## Calculated elastic constant C12, Young's modulus and Debye temperature of crystals of space group P4/mmm that contain cobalt

Calculations with PET-OMat-S, carried out in UPET, provided the elastic constant C12, Young's modulus and Debye temperature of the 11 crystals of space group P4/mmm that contain cobalt given in the table.

```
crystal     C12 (GPa)  Young's modulus (GPa)  elastic Debye temperature (K)
In2Co              36                  110.6                         282.81
TiTaCo2           142                  166.0                         337.45
TaCo6W            178                  326.4                         464.52
Mn4Co3Pd          136                  200.3                         432.23
Cr2CoPd            25                  278.6                         500.39
CoNi               76                  243.2                         485.35
CoPdSi2           151                   68.3                         262.45
Al4CoPtRu2        144                  244.3                         461.22
FeCoNiPt          133                  236.4                         390.92
Co2IrRu           136                  351.8                         458.12
MnFe3Co2          165                  224.6                         476.77
```

The Debye temperature is highest for Cr2CoPd (500.39 K) and lowest for CoPdSi2 (262.45 K). In general, a higher Debye temperature is accompanied by a higher Young's modulus. An exception to this trend is CoNi: its Debye temperature is higher than that of Co2IrRu (485.35 K vs 458.12 K), yet its Young's modulus is lower (243.2 GPa vs 351.8 GPa).